For 12 crystals of four elements, the mean nearest-neighbour distance, formation energy and bulk modulus were calculated with PET-OMAD-S using UPET, and the results are collected in the following table.

```json
[
  {"crystal": "TaWSi2C4", "structure": "P222_1", "mean nearest-neighbour distance (Å)": 1.9377, "formation energy (eV/atom)": 0.28, "bulk modulus (GPa)": 216},
  {"crystal": "YGaInN3", "structure": "Cm", "mean nearest-neighbour distance (Å)": 2.0487, "formation energy (eV/atom)": -0.70, "bulk modulus (GPa)": 138},
  {"crystal": "Ti2TaNbAl8", "structure": "Cm", "mean nearest-neighbour distance (Å)": 2.6980, "formation energy (eV/atom)": -0.37, "bulk modulus (GPa)": 118},
  {"crystal": "Si3Ge2Sn3C4", "structure": "Cm", "mean nearest-neighbour distance (Å)": 2.0490, "formation energy (eV/atom)": 0.43, "bulk modulus (GPa)": 117},
  {"crystal": "Ti2NbAl12Mo", "structure": "Pmmm", "mean nearest-neighbour distance (Å)": 2.6792, "formation energy (eV/atom)": -0.38, "bulk modulus (GPa)": 116},
  {"crystal": "Lu4Ag2AuIr", "structure": "R-3m", "mean nearest-neighbour distance (Å)": 2.9295, "formation energy (eV/atom)": -0.65, "bulk modulus (GPa)": 100},
  {"crystal": "VZn2InAs4", "structure": "I-4", "mean nearest-neighbour distance (Å)": 2.4155, "formation energy (eV/atom)": -0.02, "bulk modulus (GPa)": 65},
  {"crystal": "Ga3InSb3As", "structure": "R3m", "mean nearest-neighbour distance (Å)": 2.5800, "formation energy (eV/atom)": -0.13, "bulk modulus (GPa)": 49},
  {"crystal": "LiAl3Ag2Te6", "structure": "P31m", "mean nearest-neighbour distance (Å)": 2.7349, "formation energy (eV/atom)": -0.33, "bulk modulus (GPa)": 48},
  {"crystal": "SiGe4Sn8Pb3", "structure": "P3m1", "mean nearest-neighbour distance (Å)": 2.6478, "formation energy (eV/atom)": 0.14, "bulk modulus (GPa)": 43},
  {"crystal": "BaMg2BiAs", "structure": "C2/m", "mean nearest-neighbour distance (Å)": 2.8910, "formation energy (eV/atom)": -0.77, "bulk modulus (GPa)": 39},
  {"crystal": "Bi2Sb2Te5Se", "structure": "Cm", "mean nearest-neighbour distance (Å)": 2.9892, "formation energy (eV/atom)": -0.19, "bulk modulus (GPa)": 33}
]
```

On the whole, the bulk modulus runs against the mean nearest-neighbour distance, with crystals of larger mean nearest-neighbour distance mostly showing a lower bulk modulus. A counterexample is provided by Ti2TaNbAl8, whose mean nearest-neighbour distance of 2.6980 Å is larger than the 2.4155 Å of VZn2InAs4, while its bulk modulus of 118 GPa is higher than that of VZn2InAs4, which is 65 GPa.